Here are 13 crystals that contain oxygen. The columns show formation energies. These are calculated values. The method is r2SCAN, and the program is VASP 6.6.1. The atomic mass column needs no calculation. The formula fixes it.

```
crystal     structure  formation energy (eV/atom)  mean atomic mass (u)
Bi4SbIO4         C2/m                       −0.91                 114.9
Ba2HfO4        I4/mmm                       −3.51                  73.9
GdInO3           P3m1                       −2.69                  64.0
CaHf2SnO6        Amm2                       −3.19                  61.2
CsNO             Amm2                       −0.27                  54.3
TaO4           P4/mcc                       −1.22                  49.0
Ta2Al3N3O4      I-4m2                       −1.56                  45.7
LaAlCu2O4        C2/m                       −2.24                  44.6
TaVO5            P2/m                       −2.69                  44.6
HfSiGe2O8        Immm                       −2.53                  40.0
ScGa3O6           R32                       −2.50                  35.0
MgTi2ZnO6          R3                       −2.99                  28.1
SiGeO4             Cc                       −2.39                  27.5
```

Sort the crystals by mean atomic mass. The formation energy then shows no clear order. CsNO has the highest formation energy in the table, at −0.27 eV/atom. Ba2HfO4 has the lowest, at −3.51 eV/atom.

Calculations like these leave one question open. Can each crystal actually be made? They do not say, and some crystals here are only predicted.